Computed maximum zone-centre phonon frequency without LO shift, Poisson's ratio and estimated Vickers hardness of selected crystals that contain aluminium

The table lists the maximum zone-centre phonon frequency without LO shift, Poisson's ratio and estimated Vickers hardness of 11 crystals that contain aluminium, calculated with PBEsol in VASP.

```
crystal     structure  max. phonon at Γ, no LO shift (cm⁻¹)  Poisson's ratio  estimated Vickers hardness (GPa)
Al3Sb2As        I-4m2                                349.10           0.2737                               4.7
AlIn2SbP2        Imm2                                367.15           0.2891                               4.6
Al4SbAs2P         I-4                                390.20           0.2725                               5.7
AlInAsP          Pmm2                                398.85           0.2855                               5.3
AlIn4As3P2         C2                                403.68           0.2921                               4.7
Al3Sb2P          Imm2                                410.45           0.2748                               5.0
AlB2As3         I-4m2                                648.34           0.2195                              11.3
AlB3As4          Amm2                                664.45           0.2081                              12.1
Al3PN2         Cmc2_1                                675.02           0.2776                              11.9
AlGa2PN2         P3m1                                704.02           0.2894                               9.6
AlB3P2N2         P3m1                                977.77           0.2394                              20.1
```

The highest estimated Vickers hardness in the table is found for AlB3P2N2, with 20.1 GPa. The lowest estimated Vickers hardness is that of AlIn2SbP2, with 4.6 GPa. The estimated Vickers hardness tends to increase with the maximum zone-centre phonon frequency without LO shift: crystals whose maximum zone-centre phonon frequency without LO shift is higher mostly have a higher estimated Vickers hardness. An exception is AlIn4As3P2: its maximum zone-centre phonon frequency without LO shift is higher than that of Al4SbAs2P (403.68 cm⁻¹ against 390.20 cm⁻¹), yet its estimated Vickers hardness is lower (4.7 GPa against 5.7 GPa). Likewise, the maximum zone-centre phonon frequency without LO shift of AlGa2PN2 (704.02 cm⁻¹) is higher than that of AlB3As4 (664.45 cm⁻¹), while the estimated Vickers hardness of AlGa2PN2 (9.6 GPa) is lower than that of AlB3As4 (12.1 GPa). Grouping the table by whether the crystals contain boron gives a mean estimated Vickers hardness of 14.5 GPa for those 3 crystals and 6.4 GPa for the others.